The density and mean nearest-neighbour distance of crystals that contain tin from calculation

I ran PBE calculations in VASP for 13 crystals that contain tin, and the table gives their density and mean nearest-neighbour distance. The mean atomic mass is fixed by the formula of each crystal, so it is not an output of the calculations.

| crystal | density (g/cm³) | mean atomic mass (u) | mean nearest-neighbour distance (Å) |
|---|---|---|---|
| Sn5SeS4 (Immm) | 5.2 | 80.08 | 2.922 |
| ZnSnSe2 (R-3m) | 6.1 | 85.51 | 2.802 |
| Hf6Sn2B (P-62m) | 12.1 | 146.57 | 2.758 |
| CoAgSn2 (Pmn2_1) | 8.4 | 101.06 | 2.652 |
| CoAuSn2 (R3) | 10.2 | 123.33 | 2.624 |
| MoSn3TeS7 (R3m) | 4.4 | 67.01 | 2.539 |
| GeSn2C (P-4m2) | 5.9 | 80.52 | 2.385 |
| SiGe2SnS5 (Cm) | 3.7 | 50.26 | 2.353 |
| Sr2ZrSnO6 (Pmm2) | 5.6 | 48.12 | 2.216 |
| Si6Ge3SnC4 (R3m) | 4.4 | 39.51 | 2.099 |
| Mg2Sn3O8 (P6_3mc) | 5.4 | 40.98 | 2.066 |
| ZnSnO3 (R3c) | 6.6 | 46.42 | 2.034 |
| Ge5SnN8 (R-3m) | 6.5 | 42.42 | 1.966 |

The mean atomic mass and the mean nearest-neighbour distance tend to move together in this set: crystals with a higher mean atomic mass usually have a larger mean nearest-neighbour distance. CoAuSn2 does not follow this: its mean atomic mass is higher than that of Sn5SeS4 (123.33 u against 80.08 u), yet its mean nearest-neighbour distance is smaller (2.624 Å against 2.922 Å).